# Crystals of space group C2/m: band gaps

The table below lists band gaps for 11 crystals of space group C2/m, calculated with r2SCAN in the unnamed code. The crystal structures had been relaxed beforehand with a different method, r2SCAN+D3(BJ). The column for mean atomic mass is obtained from the formula of each crystal and not from the calculations.

```
crystal     band gap (eV)  mean atomic mass (u)
SbBr3O               0.16                    75
ZrHf2Te2S4           0.61                    92
HfTaNb2S8            0.00                    67
Nb2Sn3S10            0.18                    58
ZrHfV2Se8            0.00                    84
HfTaSi2O8            0.00                    45
Zr3Hf2S10            1.21                    63
H4C9N2O              1.71                    10
TaBr3O               2.12                    87
TeH4C9N2             0.00                    17
NbBr3O               1.61                    70
```

A plot of the mean atomic mass against the band gap for these crystals would show no clear trend. A mean band gap of 1.30 eV is found for the 3 crystals that contain bromine, and one of 0.46 eV for the others.